**Crystals that contain magnesium compared by band gap and density**

Here we give calculated band gap and density for 11 crystals that contain magnesium. All values come from LDA runs in VASP 6.6.1.

```
crystal,band gap (eV),density (g/cm³)
Mg6SeS5 (P3m1),2.68,2.37
MgSi2GeN4 (I-4),0.00,3.89
LiMgAs (half-Heusler),1.25,3.12
MgSc (CsCl type),0.00,2.65
Mg2Pb (antifluorite),0.00,5.52
MgTe (P4_2/mnm),2.36,3.72
MgGaInO4 (R3m),2.25,5.70
MgSe (rock salt),1.71,4.36
MgZnCd4S6 (Pm),1.36,4.46
Mg4SiGe3N8 (P1),3.35,4.21
Mg3As2 (Pn-3m),0.70,3.25
```

In this set, the density is highest for MgGaInO4 (5.70 g/cm³) and lowest for Mg6SeS5 (2.37 g/cm³). Comparing density with band gap across the table reveals no clear pattern.